## Overview of the calculated mean nearest-neighbour distance, refractive index at 193 nm and reflectance at 589 nm of crystals that contain oxygen

Calculations with HSE06 in VASP were carried out for 11 crystals that contain oxygen. The resulting mean nearest-neighbour distance, refractive index at 193 nm and reflectance at 589 nm are summarized in the table.

| crystal | structure | mean nearest-neighbour distance (Å) | refractive index at 193 nm | reflectance at 589 nm (%) |
|---|---|---|---|---|
| Sr2TaAlO6 | Fm-3m | 2.089 | 2.97 | 10.6 |
| Sr2ZrSnO6 | P4/mmm | 2.205 | 2.47 | 9.8 |
| Ti2SnPbO6 | I4mm | 1.954 | 2.71 | 15.9 |
| VAgO3 | R-3 | 1.855 | 2.10 | 18.4 |
| Li3TaO4 | I-43m | 1.966 | 2.45 | 9.5 |
| LaYO3 | cubic perovskite | 2.317 | 2.42 | 13.1 |
| VCuO3 | R-3 | 1.804 | 1.58 | 39.3 |
| Zn2SiO4 | I-42d | 1.732 | 1.85 | 6.4 |
| Li3NbO4 | I-43m | 1.969 | 2.94 | 10.3 |
| NaNbO3 | P4mm | 2.020 | 2.62 | 12.3 |
| SiGe6O8 | F-43m | 1.819 | 2.02 | 11.6 |

Values of the mean nearest-neighbour distance range from 1.732 Å for Zn2SiO4 to 2.317 Å for LaYO3. A broad positive relation between refractive index at 193 nm and mean nearest-neighbour distance is seen: the crystals with a higher refractive index at 193 nm mostly show a larger mean nearest-neighbour distance. One deviation is seen for Ti2SnPbO6 compared with LaYO3: the refractive index at 193 nm is higher for Ti2SnPbO6 (2.71) than for LaYO3 (2.42), whereas the mean nearest-neighbour distance of Ti2SnPbO6 (1.954 Å) is smaller than that of LaYO3 (2.317 Å).